The table lists the density of states near the Fermi level, outward shift of the neighbours, defect formation energy and maximum shift of a host atom of 9 point defects in crystals that contain aluminium, calculated with PBEsol in VASP 6.6.1.

| crystal | crystal structure | defect | DOS within 0.4 eV of the Fermi level (states/eV per atom) | mean outward shift of neighbours (Å) | defect formation energy (eV) | max. shift of a host atom (Å) |
|---|---|---|---|---|---|---|
| SrAlSi | P-6m2 | Al-on-Si antisite, cell of 24 atoms | 0.4 | 0.03 | 0.7 | 0.03 |
| AlGaAsN | P3m1 | As-on-Ga antisite, cell of 36 atoms | 0.1 | 0.43 | 1.7 | 0.43 |
| Al7Cu | C2/m | Al vacancy (site 4 of 4), cell of 23 atoms | 0.4 | -0.05 | 0.8 | 0.33 |
| Al4NiCu3 | Pmmm | Cu vacancy (8-fold site), cell of 31 atoms | 0.2 | -0.09 | 0.2 | 0.10 |
| LuAlNiRe | F-43m | Ni-on-Lu antisite, cell of 32 atoms | 0.8 | -0.18 | -0.4 | 0.28 |
| AlNi | CsCl type | Al-on-Ni antisite, cell of 32 atoms | 0.4 | 0.10 | 3.2 | 0.10 |
| Hf4Al6AgAu | C2/m | Al vacancy (next to 2 Ag and 4 Al), cell of 35 atoms | 0.7 | -0.13 | 2.5 | 0.17 |
| Nb3Al | Pm-3n | Nb vacancy, cell of 31 atoms | 1.1 | 0.02 | 2.0 | 0.13 |
| AlRu | R-3m | Ru-on-Al antisite, +1% biaxial strain in the (111) plane, cell of 32 atoms | 0.8 | -0.01 | 1.1 | 0.02 |

Within this table, density of states near the Fermi level does not follow maximum shift of a host atom in any evident way. Among the listed crystals, maximum shift of a host atom is largest for the As-on-Ga antisite in AlGaAsN (0.43 Å) and smallest for the Ru-on-Al antisite in AlRu (0.02 Å).

Defects are treated in the neutral charge state. Formation energies are given relative to the pure elements as reservoirs.